### Calculated minimum direct gaps of crystals that contain tantalum

This table gives minimum direct gaps for 12 crystals that contain tantalum. The values are not measured. They were calculated with PBE, using CP2K 2026.2. Before these calculations, the structures had been relaxed with LDA, which is a different method. Only the mean atomic mass does not come from the calculations. It is computed from the formula.

```
crystal,minimum direct gap (eV),mean atomic mass (u)
TaSn2BiO6 (I4/m),1.73,72.33
Ba3SrTa2O9 (P-3m1),3.67,67.03
LaTaO4 (Cmc2_1),3.53,63.98
Ta2O5 (Pbam),3.04,63.13
Ta2O5 (Pmmn),2.88,63.13
TaInGe2O6 (Fm-3m),1.63,53.70
LiTaO3 (R-3c),3.64,47.18
ScTaGe2O6 (Fm-3m),1.79,46.72
K2TaNbO6 (R-3m),1.78,44.80
Na2TaNbO6 (R3),2.85,41.58
Li2TaNbO6 (R3),3.67,38.37
Li2TaNbO6 (C2/m),3.81,38.37
```

The largest minimum direct gap in the table belongs to Li2TaNbO6 (C2/m) (3.81 eV), and the smallest to TaInGe2O6 (1.63 eV). For these crystals, the mean atomic mass and the minimum direct gap are not related in any obvious way. LiTaO3 and ScTaGe2O6 have nearly the same mean atomic mass (47.18 u and 46.72 u), but clearly different minimum direct gaps (3.64 eV and 1.79 eV). Averaged over the 3 crystals that contain lithium, the minimum direct gap is 3.71 eV. Averaged over the rest, it is 2.54 eV.

Keep in mind that a calculated crystal is not necessarily one that can be made. Some of the crystals here exist only on paper.